Below are the band gap, density and volume per atom of 6 crystals that contain tellurium, all calculated with PBE in the unnamed code. As usual for PBE, expect these band gaps to be smaller than measured ones. PBE usually gives volumes slightly larger than measured, and so densities slightly too low.

<table>
<tr><th>crystal</th><th>band gap (eV)</th><th>density (g/cm³)</th><th>volume per atom (Å³)</th></tr>
<tr><td>Bi2Te (P-3m1)</td><td>0.00</td><td>8.509</td><td>35.487</td></tr>
<tr><td>AuTe2I (Pmma)</td><td>0.00</td><td>7.428</td><td>32.361</td></tr>
<tr><td>InTe (rock salt)</td><td>0.00</td><td>6.479</td><td>31.067</td></tr>
<tr><td>Lu3Sc5Te (P-62m)</td><td>0.00</td><td>6.237</td><td>25.951</td></tr>
<tr><td>MgTe (NiAs type)</td><td>0.84</td><td>4.725</td><td>26.692</td></tr>
<tr><td>LuSc7Te (P-6)</td><td>0.00</td><td>4.582</td><td>24.855</td></tr>
</table>

Where the density is higher, the volume per atom tends to be larger too. Lu3Sc5Te doesn't follow this. Its density is higher than that of MgTe (6.237 g/cm³ against 4.725 g/cm³), yet its volume per atom, 25.951 Å³, is smaller than the 26.692 Å³ of MgTe.

Keep in mind that density is just the mean atomic mass over the volume per atom. In u and Å³, a factor of 1.6605 turns that into g/cm³. Bi2Te has the highest density in the table, at 8.509 g/cm³, and LuSc7Te the lowest, at 4.582 g/cm³.